**Mean nearest-neighbour distance, density and formation energy across crystals that contain arsenic**

For this table we took 12 crystals that contain arsenic and ran PET-OMAD-S calculations in UPET to get their mean nearest-neighbour distance, density and formation energy. The mean atomic mass was simply worked out from each formula and was not part of the calculated results.

| crystal | structure | mean nearest-neighbour distance (Å) | mean atomic mass (u) | density (g/cm³) | formation energy (eV/atom) |
|---|---|---|---|---|---|
| AlB3As2P2 | R3m | 2.04 | 33.9 | 3.9 | −0.14 |
| Ca4Li4SbAs2P | Fmm2 | 2.66 | 40.9 | 3.2 | −0.89 |
| Al4GaAs2P3 | Imm2 | 2.38 | 42.0 | 3.3 | −0.48 |
| BaMg2AsP | P4mm | 2.68 | 58.4 | 3.4 | −0.84 |
| K10Au2AsP3 | P3m1 | 2.92 | 59.5 | 3.1 | −0.39 |
| Li4Mg4Bi3As | P-43m | 2.79 | 68.9 | 4.8 | −0.50 |
| Zn3As2 | Pn-3m | 2.53 | 69.2 | 5.8 | 0.06 |
| Ga5InAs6 | Pmm2 | 2.47 | 76.1 | 5.4 | −0.28 |
| BaCu4As2 | R-3m | 2.56 | 77.3 | 7.4 | −0.34 |
| Ga3SbAs2 | Cm | 2.48 | 80.1 | 5.4 | −0.23 |
| AgPbAs | P4_2/mmc | 2.63 | 130.0 | 7.8 | 0.24 |
| GaIr2As | P-6m2 | 2.53 | 132.3 | 13.7 | −0.17 |

As a tendency rather than a strict rule, the crystals with the higher formation energies also had the higher densities. An exception we marked was AlB3As2P2. Its formation energy of −0.14 eV/atom was higher than the −0.34 eV/atom of BaCu4As2, but its density of 3.9 g/cm³ came out lower than the 7.4 g/cm³ of BaCu4As2. Averaged over the 5 crystals that contain phosphorus, the formation energy came to −0.55 eV/atom, and over the rest to −0.17 eV/atom. AgPbAs stood out with the highest formation energy of the set, 0.24 eV/atom, and Ca4Li4SbAs2P with the lowest formation energy, −0.89 eV/atom.